### Table of effective electron mass, band gap and effective hole mass for crystals that contain lithium

Calculations with WC in GPAW 26.7.0 give the effective electron mass, band gap and effective hole mass listed below for 9 crystals that contain lithium. The crystal structures had been relaxed with PBEsol before these calculations.

```
crystal        structure  electron mass (mₑ)  band gap (eV)  hole mass (mₑ)
LiIn2AgTe4           I-4                0.10           0.79           0.228
LiIn3P2Te2         P-4m2                0.09           0.70           0.236
LiIn2AgSe4           I-4                0.11           0.75           0.292
LiIn2AgS4            I-4                0.18           1.22           0.459
Li4Ti2SiGeO10      P-4m2                2.15           3.47           1.513
Li4Ti2SiSnO10      P-4m2                2.22           3.26           1.589
Li4Ti2SiPbO10      P-4m2                1.98           1.85           1.622
Li2O               Pn-3m                0.53           2.65           2.045
LiNO3               R-3c                3.74           3.07           3.550
```

The largest effective hole mass in the table belongs to LiNO3, at 3.550 mₑ, and the smallest to LiIn2AgTe4, at 0.228 mₑ. Crystals with a larger effective electron mass tend to have a larger effective hole mass as well. An exception is found in Li4Ti2SiGeO10 and Li2O: although the effective electron mass of Li4Ti2SiGeO10 is larger (2.15 mₑ against 0.53 mₑ), its effective hole mass is smaller than that of Li2O (1.513 mₑ against 2.045 mₑ).